# Computed elastic constant C12 and lattice parameter c for crystals of space group I-42d

All values in the table were calculated with Stillinger-Weber in LAMMPS 22 Jul 2025 and give the elastic constant C12 and lattice parameter c of 6 crystals of space group I-42d.

<table>
<tr><th>crystal</th><th>C12 (GPa)</th><th>c (Å)</th></tr>
<tr><td>ZnCdTe2</td><td>35</td><td>12.5898</td></tr>
<tr><td>Cd2TeS</td><td>37</td><td>12.1703</td></tr>
<tr><td>Cd2SeS</td><td>37</td><td>11.8680</td></tr>
<tr><td>ZnCdSe2</td><td>40</td><td>11.7507</td></tr>
<tr><td>CdZnS2</td><td>55</td><td>11.3658</td></tr>
<tr><td>Zn2TeSe</td><td>57</td><td>11.7319</td></tr>
</table>

The lattice parameter c is largest for ZnCdTe2 (12.5898 Å) and smallest for CdZnS2 (11.3658 Å). A larger lattice parameter c mostly goes with a lower elastic constant C12. Against this tendency, Zn2TeSe has a larger lattice parameter c than CdZnS2 (11.7319 Å and 11.3658 Å) and still a higher elastic constant C12 (57 GPa and 55 GPa).